This table holds the mean nearest-neighbour distance, formation energy and density of states near the Fermi level of 15 crystals of space group C2/m. The numbers come from PBEsol calculations run in VASP 6.6.1. The column with mean atomic mass is not a result of the calculations. It follows directly from the formula.

```
crystal    mean nearest-neighbour distance (Å)  mean atomic mass (u)  formation energy (eV/atom)  DOS within 0.2 eV of the Fermi level (states/eV per atom)
Ti4CN3                                  2.1055                 30.69                     -1.7197                                                       0.36
Ti2WSi6                                 2.6138                 49.79                     -0.4900                                                       0.39
AgAu4                                   2.8643                179.15                     -0.0302                                                       0.28
CrWSi4                                  2.5245                 58.03                     -0.4403                                                       0.13
Ga4Ni3                                  2.3990                 65.00                     -0.3136                                                       0.46
NbAl6W                                  2.6829                 54.83                     -0.2690                                                       0.42
VWSi4                                   2.5565                 57.85                     -0.4974                                                       0.33
Li4MgPbO4                               1.9667                 32.33                     -1.7464                                                       0.13
In4Pd                                   2.8419                113.14                     -0.1421                                                       0.37
NiIr7                                   2.6728                175.53                      0.0214                                                       1.09
Ni3Bi4                                  2.6893                144.57                     -0.0169                                                       0.46
FeAu3                                   2.7424                161.69                      0.1272                                                       0.70
Co3AuSn4                                2.5489                106.08                     -0.1233                                                       0.61
TaNb4As5                                2.6103                 92.72                     -0.3212                                                       0.59
BaHgPb                                  3.1658                181.71                     -0.5810                                                       0.24
```

Group the crystals by whether they contain nickel. The 3 that do have a mean density of states near the Fermi level of 0.67 states/eV per atom. Those that do not have a mean of 0.38 states/eV per atom. Compare the density of states near the Fermi level and formation energy columns. Mostly, where the density of states near the Fermi level is higher, the formation energy is higher too. Not all crystals follow it. TaNb4As5 has a higher density of states near the Fermi level than AgAu4, 0.59 states/eV per atom versus 0.28 states/eV per atom. Its formation energy, however, is lower: -0.3212 eV/atom versus -0.0302 eV/atom.